The following table gives the mean nearest-neighbour distance and formation energy for 21 crystals that contain indium. These values come from PET-MAD-S 1.6 calculations carried out in UPET 0.3.1. The column of mean atomic mass is determined by the formula, not by the calculations.

\begin{tabular}{lrrrr}
\hline
crystal & structure & mean atomic mass (u) & mean nearest-neighbour distance (Å) & formation energy (eV/atom) \\
\hline
Al3In5N8 & P3m1 & 48 & 2.000 & -0.58 \\
AlIn2N3 & P3m1 & 50 & 2.018 & -0.51 \\
YAlIn2N4 & Cm & 50 & 2.040 & -0.81 \\
ScIn3N4 & Cm & 56 & 2.136 & -0.56 \\
Al2InBP4 & P3m1 & 38 & 2.255 & -0.31 \\
In2PN & P3m1 & 69 & 2.268 & -0.07 \\
In3BAs2P2 & Cm & 71 & 2.314 & -0.13 \\
Al2Ga4In6As9N3 & P3m1 & 72 & 2.357 & -0.20 \\
Al3InHg2Se8 & C2 & 88 & 2.457 & -0.77 \\
In5CuS8 & F-43m & 64 & 2.471 & -0.76 \\
Al2GaIn2As5 & Cm & 73 & 2.487 & -0.48 \\
AlIn4P5 & R3m & 64 & 2.495 & -0.43 \\
InCu2 & P6\_3/mmc & 81 & 2.582 & 0.07 \\
InPd5Sn & R3m & 109 & 2.662 & -0.39 \\
In4SbAs3 & Pmm2 & 101 & 2.667 & -0.33 \\
In5Sb2As3 & Imm2 & 104 & 2.676 & -0.31 \\
InCuAu & half-Heusler & 125 & 2.698 & 0.01 \\
InAgAu & half-Heusler & 140 & 2.791 & -0.08 \\
InCu & CsCl type & 89 & 2.799 & 0.12 \\
In3Ag3SnSb & Pm & 114 & 2.831 & 0.04 \\
GaInTe3 & P6\_3/mmc & 113 & 2.853 & -0.18 \\
\hline
\end{tabular}

A larger mean nearest-neighbour distance is, in most cases, accompanied by a higher mean atomic mass. AlIn4P5 departs from this trend. Its mean nearest-neighbour distance is larger than that of Al2Ga4In6As9N3 (2.495 Å against 2.357 Å), yet its mean atomic mass is lower (64 u against 72 u). A further exception involves InCu and InPd5Sn: InCu has the larger mean nearest-neighbour distance (2.799 Å against 2.662 Å for InPd5Sn), while its mean atomic mass (89 u) is lower than that of InPd5Sn (109 u). InAgAu and InCu have nearly the same mean nearest-neighbour distance (2.791 Å and 2.799 Å) but clearly different values of the mean atomic mass (140 u and 89 u).